### Calculated lattice parameter c, effective electron mass and effective hole mass for a set of crystals of space group I-4 that contain selenium

VASP 6.6.1 calculations with HSE06 give the lattice parameter c, effective electron mass and effective hole mass of the 11 crystals of space group I-4 that contain selenium listed here. Mean atomic masses derive from the chemical formulas, not from the calculations.

```
crystal      c (Å)  electron mass (mₑ)  hole mass (mₑ)  mean atomic mass (u)
NaGa2AgSe4   10.63                0.17            0.45                 73.27
In4SeC2S     10.74                0.10            0.22                 74.29
InCdAgSiSe4  12.15                0.40            0.70                 84.88
Al4SeC2S      9.72                0.31            0.45                 30.37
AlCuHg2Se4   11.67                0.08            0.23                100.95
AlCdCuHgSe4  11.66                0.11            0.32                 89.93
NaAl2AgSe4   10.54                0.20            1.45                 62.59
Cu2HgSnSe4   11.73                0.05            0.14                 95.28
Ga4SeC2S      9.87                0.31            0.31                 51.74
Ga4SiGeSe2   11.57                0.08            0.18                 67.19
AlCd2CuSe4   11.64                0.13            0.37                 78.90
```

- Crystals with a larger lattice parameter c mostly have a higher mean atomic mass as well.
- InCdAgSiSe4 and AlCuHg2Se4 run against this trend. The lattice parameter c of InCdAgSiSe4 is larger (12.15 Å against 11.67 Å), but its mean atomic mass is lower (84.88 u against 100.95 u).
- Crystals that contain sulfur (3 in total) average 10.11 Å in lattice parameter c, the others 11.45 Å.

Such calculations do not show whether all of these crystals can be made, and some exist only on paper.